# Table of effective electron mass, density, formation energy and band gap for crystals of space group Cm

The following table holds calculated effective electron mass, density, formation energy and band gap for 13 crystals of space group Cm. We run all calculations with PBE in VASP 6.6.1.

| crystal | electron mass (mₑ) | density (g/cm³) | formation energy (eV/atom) | band gap (eV) |
|---|---|---|---|---|
| Zn3Al2GaTl3O12 | 0.175 | 7.166 | -1.55 | 0.650 |
| Y2GaInN4 | 0.141 | 6.435 | -0.72 | 0.818 |
| MgIn2Cd2SiO8 | 0.228 | 5.739 | -1.76 | 1.046 |
| MnHgS2 | 0.146 | 5.556 | -0.35 | 0.507 |
| YAl2Ga4InN8 | 0.199 | 5.310 | -0.67 | 1.623 |
| Y5GaN6 | 0.286 | 5.015 | -1.34 | 1.008 |
| Sc2Ge2Te3S2 | 0.590 | 4.748 | -0.78 | 0.715 |
| AlGa3Se6 | 0.181 | 4.667 | -0.55 | 0.700 |
| Mg3HgS4 | 0.210 | 3.479 | -1.09 | 1.680 |
| Al3GaB2AsP5 | 0.312 | 3.111 | -0.31 | 0.757 |
| Mg6Se5S | 0.203 | 3.024 | -1.28 | 2.604 |
| K6BiSbS8 | 0.878 | 2.748 | -0.82 | 1.252 |
| CsKH4SO5 | 1.058 | 2.493 | -1.37 | 3.794 |

Most crystals that have a larger effective electron mass show a lower density. The tendency does not hold for MgIn2Cd2SiO8 and AlGa3Se6. With 0.228 mₑ against 0.181 mₑ, MgIn2Cd2SiO8 has the larger effective electron mass, yet its density (5.739 g/cm³) is higher than that of AlGa3Se6 (4.667 g/cm³). The 6 crystals that contain sulfur have a mean effective electron mass of 0.514 mₑ, the others one of 0.217 mₑ. PBE usually gives band gaps that are smaller than the measured values. Volumes from PBE tend to come out slightly larger than measured ones, which makes the densities slightly too low.